Point defects in crystals that contain molybdenum: computed distance to the site's neighbours, change in volume per atom and maximum gap near the Fermi level

For 12 point defects in crystals that contain molybdenum, distance to the site's neighbours, change in volume per atom and maximum gap near the Fermi level were calculated with PBE+D3(BJ) in GPAW. The table sums up what came out.

| crystal | crystal structure | defect | mean distance to neighbours (Å) | change in volume (%) | max. gap near the Fermi level (eV) |
|---|---|---|---|---|---|
| Mo2SeS3 | P3m1 | Br-doped, cell of 24 atoms | 2.5996 | 0.9 | 0.551 |
| WMoSe2S2 | P3m1 | I-doped, +1.5% biaxial strain in the (0001) plane, cell of 24 atoms | 2.7726 | 1.8 | 0.529 |
| WMoSe3S | P3m1 | Br-doped, cell of 24 atoms | 2.6077 | -0.1 | 0.510 |
| WMoSe4 | Pmma | I-doped, cell of 24 atoms | 2.7727 | 1.6 | 0.501 |
| WMoTe2Se2 | P-6m2 | Bi-doped, cell of 24 atoms | 2.8138 | 1.0 | 0.478 |
| WMoSeS3 | P3m1 | 8.33% Cl | 2.5177 | -0.2 | 0.472 |
| WMo3S8 | P-6m2 | 8.33% Re | 2.3919 | -0.4 | 0.403 |
| WMoTeSe3 | P3m1 | Bi-doped, cell of 36 atoms | 2.8757 | 1.0 | 0.320 |
| WMoTe2S2 | P3m1 | Bi-doped, cell of 24 atoms | 2.8608 | 4.2 | 0.307 |
| Mo2TeSe3 | P3m1 | 16.7% Cl | 2.5707 | -0.6 | 0.301 |
| MoS2 | P6_3/mmc | 6.25% As, +2% biaxial strain in the (0001) plane | 2.5319 | -1.4 | 0.231 |
| MoTe4Br | P-1 | Cl-doped, cell of 24 atoms | 2.7605 | -1.0 | 0.223 |

The change in volume per atom is largest for Bi-doped WMoTe2S2, at 4.2 %, and smallest for MoS2 with 6.25% As, at -1.4 %. Sorting by distance to the site's neighbours mostly sorts by change in volume per atom as well: crystals with a larger distance to the site's neighbours generally show a larger change in volume per atom. The trend breaks for Cl-doped MoTe4Br and WMoSeS3 with 8.33% Cl. With 2.7605 Å against 2.5177 Å, the distance to the site's neighbours of Cl-doped MoTe4Br is larger, while its change in volume per atom of -1.0 % is smaller than the -0.2 % of WMoSeS3 with 8.33% Cl. A further case is Bi-doped WMoTeSe3. With 2.8757 Å, it has the larger distance to the site's neighbours compared with 2.7726 Å for I-doped WMoSe2S2, yet its change in volume per atom of 1.0 % is smaller than the 1.8 % found for I-doped WMoSe2S2. For I-doped WMoSe4 and Cl-doped MoTe4Br the distance to the site's neighbours is almost equal (2.7727 Å vs. 2.7605 Å), whereas the change in volume per atom is clearly different (1.6 % vs. -1.0 %). For change in volume per atom, the mean is 1.1 % across the 8 crystals that contain tungsten and -0.5 % across the others.